The minimum direct gap and ionisation energy of films with (11-20) faces

The table lists the calculated minimum direct gap and ionisation energy of 7 films with (11-20) faces, obtained at the LDA level with CP2K 2026.2. The calculations started from structures that had already been relaxed with PBEsol.

```
crystal             crystal structure    film  minimum direct gap (eV)  ionisation energy (eV)
AlN(11-20)                   wurtzite   4.7 Å                     2.11                   5.590
Ga5As2P3(11-20)                   R3m   3.9 Å                     1.88                   5.524
AlInP2(11-20)                    P3m1  14.0 Å                     1.54                   5.483
Ga2In3As2P3(11-20)                R3m   6.1 Å                     0.59                   5.269
Al4C3(11-20)                     R-3m   6.7 Å                     1.69                   4.874
CuH(11-20)                   wurtzite   7.1 Å                     0.78                   4.860
GaInSb2(11-20)                    R3m  11.2 Å                     0.48                   4.667
```

Broadly, the crystals with the larger minimum direct gaps were also those with the higher ionisation energies. Not every pair followed this tendency. Al4C3(11-20) had the larger minimum direct gap (1.69 eV against 1.54 eV for AlInP2(11-20)), yet its ionisation energy was lower: 4.874 eV against 5.483 eV. The highest ionisation energy belonged to AlN(11-20) (5.590 eV), the lowest to GaInSb2(11-20) (4.667 eV). For the 3 crystals that contain phosphorus, the average ionisation energy was 5.425 eV. The remaining crystals averaged 4.998 eV.